### Change in volume per atom and substitution energy of indium-doped crystals from calculation

For 10 indium-doped crystals, the table reports change in volume per atom and substitution energy. All entries come from rev-vdW-DF2 calculations run in VASP 6.6.1.

```
crystal      crystal structure                      defect  change in volume (%)  substitution energy (eV)
FeI2                 CdI2 type  In-doped, cell of 24 atoms                   3.2                      -0.9
MoSnSe4                  P-6m2  In-doped, cell of 24 atoms                  -0.4                      -0.2
Pt3TeSe2S3                  Cm  In-doped, cell of 27 atoms                   3.4                       0.2
Ge2Sn2Te3Se                 Pm  In-doped, cell of 32 atoms                  -0.7                       0.3
PtSe2                CdI2 type  In-doped, cell of 27 atoms                   3.6                       0.4
SnO                     P4/nmm  In-doped, cell of 32 atoms                  -1.5                       0.5
NbSnS4                    P3m1  In-doped, cell of 24 atoms                   3.4                       2.1
NbMoTe2Se2               P-6m2  In-doped, cell of 24 atoms                   3.1                       2.4
TiMoTe4                  P-6m2  In-doped, cell of 24 atoms                   3.6                       2.5
TiMoTe2S2                 P3m1  In-doped, cell of 24 atoms                   2.0                       3.0
```

Crystals that contain tin, 4 in all, reach a mean change in volume per atom of 0.2 %. The remaining ones come to 3.1 %. Comparing substitution energy with change in volume per atom across the entries reveals no clear pattern. All defects are neutral. Their energies refer to atoms exchanged with the pure elements.